### Films that contain silicon and their band gap, electron affinity and ionisation energy

Below are 7 films that contain silicon. We calculated their band gap, electron affinity and ionisation energy with PBEsol, using the unnamed code.

```
crystal,crystal structure,film,band gap (eV),electron affinity (eV),ionisation energy (eV)
SiGe(010),C2/c,"11.8 Å, H-capped",0.9,3.580,4.4
Si3Sn(100),C2/m,"13.2 Å, H-capped",0.8,3.848,4.6
Si3SnH(100),–,"13 Å, H-capped, H at the surface",0.8,3.848,4.6
Si3SnF(100),–,"13 Å, H-capped, F at the surface",0.6,5.999,6.6
CdSiBi2(110),I-42d,4.6 Å,0.4,4.188,4.6
SiGeO4(100),C2/m,8.7 Å,0.3,6.133,6.4
Mg2SiSnN4(100),I-4,11.8 Å,0.2,5.083,5.3
```

Crystals with a larger band gap tend to have a smaller electron affinity. Compare Si3SnF(100) (band gap 0.6 eV, electron affinity 5.999 eV) with CdSiBi2(110) (band gap 0.4 eV, electron affinity 4.188 eV). Si3SnF(100) has the larger band gap, yet the larger electron affinity. The band gap is largest for SiGe(010) (0.9 eV) and smallest for Mg2SiSnN4(100) (0.2 eV).